# Calculated shear modulus and Poisson's ratio of crystals that contain tantalum

For 14 crystals that contain tantalum, the shear modulus and Poisson's ratio given below were calculated with PET-MAD-S 1.6 using UPET 0.3.1.

```
crystal                    shear modulus (GPa)  Poisson's ratio
Ta4InTe4Se4 (F-43m)                         14           0.3772
Ta2SiC (R-3m)                               82           0.3256
Ta3Nb3CN2 (P3)                             102           0.3049
TaRuP2 (Pmm2)                               93           0.2998
TaMo3 (Fm-3m)                               88           0.2888
KTaSe3 (cubic perovskite)                   36           0.2857
TaRuGe (P4/nmm)                             96           0.2727
Ta3NbAs3P (C2)                              97           0.2506
TaV3C4 (Pm-3m)                             149           0.2497
Ti2Ta3C5 (I4/mmm)                          164           0.2287
Ti2Ta2VC5 (R-3m)                           159           0.2253
K2TaSbO6 (P4/mmm)                          128           0.2086
HfTaNb2N4 (P-6m2)                          184           0.2025
HfTaIr6 (Fm-3m)                            193           0.2021
```

Among the crystals listed, Ta4InTe4Se4 has the highest Poisson's ratio, at 0.3772, and HfTaIr6 the lowest Poisson's ratio, at 0.2021. On the whole, the Poisson's ratio falls as the shear modulus rises, though the trend admits exceptions.

Ta3Nb3CN2 has a higher shear modulus than KTaSe3 (102 GPa against 36 GPa), yet its Poisson's ratio is higher, at 0.3049 against 0.2857. Another counterexample is Ti2Ta3C5, whose shear modulus is higher than that of K2TaSbO6 (164 GPa against 128 GPa), while its Poisson's ratio, at 0.2287, is higher than the 0.2086 of K2TaSbO6.